Crystals that contain selenium: density of states near the Fermi level, band gap, density and mean nearest-neighbour distance

For 7 crystals that contain selenium I calculated the density of states near the Fermi level, band gap, density and mean nearest-neighbour distance with r2SCAN+SOC, running the calculations in the unnamed plane-wave code. The table lists the results.

```
crystal	structure	DOS within 0.2 eV of the Fermi level (states/eV per atom)	band gap (eV)	density (g/cm³)	mean nearest-neighbour distance (Å)
NiTeSe	P3m1	0.46	0.00	7.052	2.472
In2AuBiSe2	I-4m2	0.10	0.00	7.077	2.683
PdTeSe	P3m1	0.41	0.00	7.670	2.618
CdPtTeSe	P4/mmm	0.33	0.00	9.582	2.791
ThSe	rock salt	0.68	0.00	9.836	2.972
PtSe2	Pnnm	0.46	0.00	9.289	2.525
PdSe2	Pnnm	0.56	0.00	7.035	2.460
```

I see a tendency for crystals with a higher density to have a larger mean nearest-neighbour distance too, with some exceptions. Compare PtSe2 with In2AuBiSe2. With 9.289 g/cm³ against 7.077 g/cm³, PtSe2 has a higher density, yet its mean nearest-neighbour distance of 2.525 Å is smaller than the 2.683 Å of In2AuBiSe2. The mean nearest-neighbour distance is largest for ThSe, at 2.972 Å, and smallest for PdSe2, at 2.460 Å.